**Crystals of three elements: longitudinal speed of sound, volume per atom and Poisson's ratio**

Using UPET with PET-MAD-S 1.6, the longitudinal speed of sound, volume per atom and Poisson's ratio were calculated for 6 crystals of three elements, and the results are collected below.

```
crystal            longitudinal speed of sound (km/s)  volume per atom (Å³)  Poisson's ratio
NbWMo2 (Cmm2)                                    4.99                16.344           0.2883
Zr5HfN8 (R-3m)                                   7.30                13.459           0.3052
InB2P3 (R3)                                      6.51                16.019           0.2433
Cs3HBr2 (P-6m2)                                  2.13                43.507           0.3275
Sr3PbF8 (C2/m)                                   4.76                16.494           0.3063
Ru2SiGe (Heusler)                                6.24                12.990           0.2653
```

Crystals with a larger volume per atom tend to have a higher Poisson's ratio as well. The tendency does not hold for NbWMo2 and Zr5HfN8. Although NbWMo2 has a larger volume per atom (16.344 Å³, against 13.459 Å³ for Zr5HfN8), its Poisson's ratio of 0.2883 is lower than the 0.3052 of Zr5HfN8. The highest Poisson's ratio in the table belongs to Cs3HBr2 (0.3275). The lowest belongs to InB2P3 (0.2433).